For 8 crystals of space group P3m1, we calculated the density of states near the Fermi level and maximum atomic spin moment with LDA, using SIESTA. The results are collected in the table that follows. Before these calculations, each structure was relaxed with another method, PBEsol. Unlike the other columns, the mean atomic mass requires no calculation of the crystal. The formula alone fixes it.

```
crystal,DOS within 0.2 eV of the Fermi level (states/eV per atom),mean atomic mass (u),max. spin moment of an atom (μB)
Co2NiIr,1.399,92.19,1.6
FeNiSbBr,1.319,79.05,2.2
Co2Ni3Pd,1.238,66.73,1.7
CrCoTeSe,0.970,79.38,3.1
BeCu3O4,0.781,32.96,0.0
Ti3Ta3C4,0.691,73.45,0.0
GaCuO2,0.413,41.32,0.0
TaNbCrN3,0.399,61.31,2.1
```

Crystals with a higher mean atomic mass tend to have a higher density of states near the Fermi level as well. The tendency does not hold everywhere. Compared with BeCu3O4, TaNbCrN3 has a higher mean atomic mass (61.31 u against 32.96 u) but a lower density of states near the Fermi level (0.399 states/eV per atom against 0.781 states/eV per atom). If we separate the 3 crystals that contain nickel from the rest, the mean density of states near the Fermi level comes to 1.319 states/eV per atom for that group and 0.651 states/eV per atom for the others.